**Table of maximum shift of a host atom and outward shift of the neighbours for point defects in crystals that contain phosphorus**

The table holds calculated maximum shift of a host atom and outward shift of the neighbours. It covers 12 point defects in crystals that contain phosphorus. The calculations used MACE-MPA-0+D3(BJ) in MACE.

| crystal | crystal structure | defect | max. shift of a host atom (Å) | mean outward shift of neighbours (Å) |
|---|---|---|---|---|
| Al2GaAs2P | Cm | P-on-Ga antisite, cell of 36 atoms | 0.097 | -0.08 |
| Ga4SbAs2P | Pmm2 | As-on-Sb antisite, cell of 32 atoms | 0.138 | -0.13 |
| AlBP2 | P-4m2 | P-on-B antisite, cell of 32 atoms | 0.205 | 0.20 |
| Al5AsP4 | R3m | P vacancy (site 1 of 4), cell of 29 atoms | 0.434 | -0.32 |
| Al5GaAs2P4 | P3m1 | P vacancy (site 4 of 4), cell of 35 atoms | 0.453 | -0.32 |
| Al4SbAs2P | Pm | As vacancy (site 2 of 2), cell of 31 atoms | 0.494 | -0.44 |
| GaIn3P4 | Cm | P vacancy (site 2 of 4), cell of 31 atoms | 0.504 | -0.46 |
| GaInP2 | P3m1 | P vacancy (site 6 of 6), cell of 35 atoms | 0.543 | -0.48 |
| Al5GaSb2P4 | Cm | P vacancy (site 2 of 4), cell of 23 atoms | 0.619 | -0.29 |
| AlPS4 | P222 | P vacancy (site 1 of 2), cell of 23 atoms | 0.722 | -0.36 |
| Ga3As2P | P3m1 | P vacancy, cell of 23 atoms | 0.874 | -0.38 |
| ZnCdP2S6 | C2 | P vacancy, cell of 29 atoms | 1.896 | -0.51 |

As a rule, the maximum shift of a host atom is smaller where the outward shift of the neighbours is larger. The rule is not strict. An exception: the P vacancy in Al5GaSb2P4 has a larger outward shift of the neighbours than the As vacancy in Al4SbAs2P (-0.29 Å against -0.44 Å). Its maximum shift of a host atom is larger all the same (0.619 Å against 0.494 Å). The P vacancy in AlPS4 and the P vacancy in GaIn3P4 form a further exception. With -0.36 Å, the P vacancy in AlPS4 has a larger outward shift of the neighbours than the P vacancy in GaIn3P4 with -0.46 Å. But the maximum shift of a host atom of the P vacancy in AlPS4 is larger: 0.722 Å for the P vacancy in AlPS4, 0.504 Å for the P vacancy in GaIn3P4. The maximum shift of a host atom ranges from 0.097 Å for the P-on-Ga antisite in Al2GaAs2P to 1.896 Å for the P vacancy in ZnCdP2S6.